Calculated values of lattice parameter c, density and lattice parameter b for crystals of space group P2_1/m

Listed below are 6 crystals of space group P2_1/m. For each, the lattice parameter c, density and lattice parameter b were obtained by calculation with LDA in the unnamed plane-wave code.

```
crystal   c (Å)  density (g/cm³)   b (Å)
Ti2CuIr  6.6331            10.43  3.0090
Cu2AgSn  5.6278             9.92  4.3462
Ti2CuRu  6.6773             7.79  3.0440
NiPdSi2  5.7784             7.10  3.3741
Ti2CoCu  6.4155             6.97  3.0123
Ti2NiCu  6.4511             6.96  3.0174
```

The lattice parameter c gives no reliable indication of the density in this set. The density ranges from 6.96 g/cm³ for Ti2NiCu to 10.43 g/cm³ for Ti2CuIr.